A computational survey of electron affinity, minimum direct gap and surface energy in films that contain germanium

This table lists 13 films that contain germanium together with their electron affinity, minimum direct gap and surface energy, each computed with PBEsol as implemented in VASP.

```
crystal,crystal structure,film,electron affinity (eV),minimum direct gap (eV),surface energy (J/m²)
Zn2GeSnAs4(100),I-4,5.7 Å,4.8,0.184,0.70
Si4GeC(100),Imm2,3.6 Å,4.2,0.204,0.97
MgGeAsP(11-20),R3m,8.0 Å,4.5,0.398,0.36
CaGe2(11-20),P6_3mc,8.0 Å,3.8,0.555,0.94
GeTe(11-20),R3m,4.2 Å,4.1,0.600,0.28
Ge4SnTe4S(11-20),R3m,4.2 Å,3.9,0.710,0.27
MgGeN2(11-20),R3m,4.8 Å,4.4,0.779,1.43
SrGeTeO6(11-20),P312,5.1 Å,4.2,1.927,1.02
Li2ZnGeO4(010),C2/m,7.3 Å,3.6,2.305,1.28
Ga2SiGeO7(010),Cm,12.4 Å,4.9,2.884,1.03
MgGeO3(001),C2/c,5.1 Å,3.6,2.917,1.17
SiGeO4(001),P-42_1m,5.6 Å,5.1,3.179,1.21
HfGeO4(101),I4_1/a,8.8 Å,2.9,3.397,1.72
```

On the whole, the data show a positive tendency, with a larger minimum direct gap mostly found alongside a higher surface energy. One exception is Si4GeC(100) relative to Ge4SnTe4S(11-20). The surface energy is 0.97 J/m² for Si4GeC(100) and 0.27 J/m² for Ge4SnTe4S(11-20), but the minimum direct gap of Si4GeC(100), 0.204 eV, is smaller than the 0.710 eV of Ge4SnTe4S(11-20). The largest minimum direct gap in the table belongs to HfGeO4(101) (3.397 eV), and the smallest to Zn2GeSnAs4(100) (0.184 eV).